I ran PBE+D3 calculations in CP2K for 11 crystals of two elements and collected their minimum direct gap and volume per atom in the table below. Unlike the other columns, the mean atomic mass follows directly from the formula.

```
crystal            minimum direct gap (eV)  volume per atom (Å³)  mean atomic mass (u)
Bi2Se3 (Pnma)                         0.91                29.019                 131.0
CsF (rock salt)                       5.51                28.675                  76.0
MgTe (P6_422)                         1.39                30.064                  76.0
SrO (zinc blende)                     3.37                21.906                  51.8
SnO2 (P3_221)                         1.92                17.128                  50.2
SnO2 (P4_2/mnm)                       0.40                12.661                  50.2
SnO2 (R32)                            2.08                26.312                  50.2
ZnO (P4_2/mnm)                        0.77                12.841                  40.7
Al2O3 (C2/m)                          4.85                 9.482                  20.4
Si3N4 (I-43d)                         4.29                 9.686                  20.0
SiO2 (P3_121)                         6.54                12.493                  20.0
```

I get the largest volume per atom for MgTe, at 30.064 Å³, and the smallest volume per atom for Al2O3, at 9.482 Å³. Sorting by volume per atom roughly sorts by mean atomic mass too, since larger volumes per atom tend to come with higher mean atomic masses. One pair that does not fit is SiO2 (volume per atom 12.493 Å³, mean atomic mass 20.0 u) and Al2O3 (volume per atom 9.482 Å³, mean atomic mass 20.4 u). The volume per atom of SiO2 is larger, and still its mean atomic mass is lower. Among the entries, 7 crystals contain oxygen. Their mean volume per atom is 16.118 Å³, while the others average 24.361 Å³.